**Comparing band gaps across crystals that contain scandium**

To get a feel for how such data can be read, we start from a table of 9 crystals that contain scandium. Their band gaps were calculated with TPSS in VASP. The geometry of each crystal was taken from a previous relaxation, which used r2SCAN as its method. The mean atomic mass in the table is not a result of the calculations. It follows directly from the chemical formula. We should add that calculations alone do not show whether all of these crystals can be made. Several of them are so far purely theoretical.

| crystal | structure | band gap (eV) | mean atomic mass (u) |
|---|---|---|---|
| Sc5Pb3 | P6_3/mcm | 0.00 | 106 |
| ScVPb2O6 | P4/mmm | 0.00 | 61 |
| Sc3SnB | Pm-3m | 0.00 | 53 |
| LuSc2BiO6 | P4/mmm | 1.66 | 57 |
| ScNbPb2O6 | P4/mmm | 1.47 | 65 |
| ScTaPb2O6 | P4/mmm | 2.08 | 74 |
| ScPb2PO6 | P4/mmm | 0.86 | 59 |
| Y3ScO6 | Cmc2_1 | 3.91 | 41 |
| Rb2ScTlCl6 | P4/mmm | 0.00 | 63 |

In ScVPb2O6 0.00 eV, ScNbPb2O6 1.47 eV, ScTaPb2O6 2.08 eV, one element is exchanged for the next heavier member of its group, and each exchange raises the band gap. Sorting the table by mean atomic mass leaves the values of band gap in no recognisable order, so the two appear unrelated in this set. The mean band gap is 1.66 eV for the 6 crystals that contain oxygen and 0.00 eV for the crystals that remain.